# Energy above the bulk, minimum direct gap and mean nearest-neighbour distance across single layers that contain tellurium

This entry covers 6 single layers that contain tellurium. Their energy above the bulk, minimum direct gap and mean nearest-neighbour distance come from PBE+D3 calculations run in CP2K.

| crystal | energy above the bulk (J/m²) | minimum direct gap (eV) | mean nearest-neighbour distance (Å) |
|---|---|---|---|
| Bi3SbTe6 | 0.34 | 1.08 | 3.088 |
| Sb4Te3Se2S | 0.36 | 0.97 | 2.920 |
| Bi2Te3 | 0.38 | 1.28 | 3.124 |
| GaInTeSe | 0.30 | 0.48 | 2.652 |
| BiSbTe2Se | 0.35 | 1.10 | 3.015 |
| In2TeSe | 0.29 | 1.15 | 2.770 |

A higher energy above the bulk tends to come with a larger mean nearest-neighbour distance in this table. Sb4Te3Se2S does not fit this tendency. Its energy above the bulk is higher than that of Bi3SbTe6 (0.36 J/m² against 0.34 J/m²), yet its mean nearest-neighbour distance is smaller (2.920 Å against 3.088 Å). Averaged over the 3 crystals that contain bismuth, the energy above the bulk is 0.36 J/m². For the rest it is 0.32 J/m².